For 11 crystals of four elements, densities of states near the Fermi level were computed using PBEsol in GPAW 26.7.0, and the results are collected below. No calculation lies behind the mean atomic mass. It is fixed by the composition in the formula.

| crystal | DOS within 0.2 eV of the Fermi level (states/eV per atom) | mean atomic mass (u) |
|---|---|---|
| Li2GaBC2 (P-6m2) | 0.11 | 19.74 |
| NbVCN (P4/mmm) | 0.55 | 42.47 |
| Y2FeCo3B4 (C222) | 0.43 | 45.37 |
| InNi2BiO6 (R3) | 0.48 | 53.72 |
| TiCr2WC2 (P4mm) | 0.61 | 59.95 |
| Al2Ga2PdGe (R3m) | 0.30 | 62.08 |
| TiTaPb2O6 (P4/mmm) | 0.29 | 73.92 |
| TaW2Si4Ge2 (Cm) | 0.28 | 89.58 |
| Hf2Mo2CN (Cmmm) | 0.60 | 95.82 |
| NiIr3Si2Ge2 (Pm) | 0.27 | 104.60 |
| AgAuSn6Bi2 (P2) | 0.41 | 143.51 |

Between Li2GaBC2 (0.11 states/eV per atom) and TiCr2WC2 (0.61 states/eV per atom) lies the whole spread of density of states near the Fermi level in this table. Here the mean atomic mass gives no useful hint about the density of states near the Fermi level. Averaged over the 3 crystals that contain germanium, the density of states near the Fermi level is 0.28 states/eV per atom, against 0.43 states/eV per atom for the rest.